### Calculated electron affinity and ionisation energy across films that contain silicon

The table below lists the electron affinity and ionisation energy of 12 films that contain silicon, all calculated with PBEsol in VASP. Structure relaxation was done separately, with PBE, ahead of the calculations reported here.

| crystal | crystal structure | film | electron affinity (eV) | ionisation energy (eV) |
|---|---|---|---|---|
| Si5Ge2C(100) | I-4 | 10.5 Å | 4.5 | 4.873 |
| SiGe2Sn(110) | I-42d | 4.2 Å, H-capped | 3.2 | 4.967 |
| SiO2(0001) | P3_221 | 7.3 Å | 5.1 | 8.474 |
| Si3Ge3SnC(010) | Cm | 3.8 Å | 4.2 | 4.946 |
| SiGeSn2(11-20) | P3m1 | 8.6 Å, H-capped | 3.7 | 4.575 |
| Si2GeSnC2(11-20) | P3m1 | 5.3 Å | 4.5 | 4.569 |
| Si3C(11-20) | P3m1 | 3.4 Å | 4.5 | 4.631 |
| Si2GeC(11-20) | P3m1 | 3.5 Å | 4.5 | 4.534 |
| Si2Ge3Pb(11-20) | P3m1 | 8.3 Å | 4.6 | 4.662 |
| SiC(11-20) | P-6m2 | 10.8 Å | 4.4 | 5.083 |
| CaAl2SiPb(11-20) | P3m1 | 6.5 Å | 3.9 | 3.976 |
| TiNiSi(110) | half-Heusler | 7.9 Å | 4.0 | 4.153 |

For these crystals, electron affinity and ionisation energy do not follow each other in any clear way. Of all entries, SiO2(0001) has the highest ionisation energy at 8.474 eV, and CaAl2SiPb(11-20) has the lowest ionisation energy at 3.976 eV.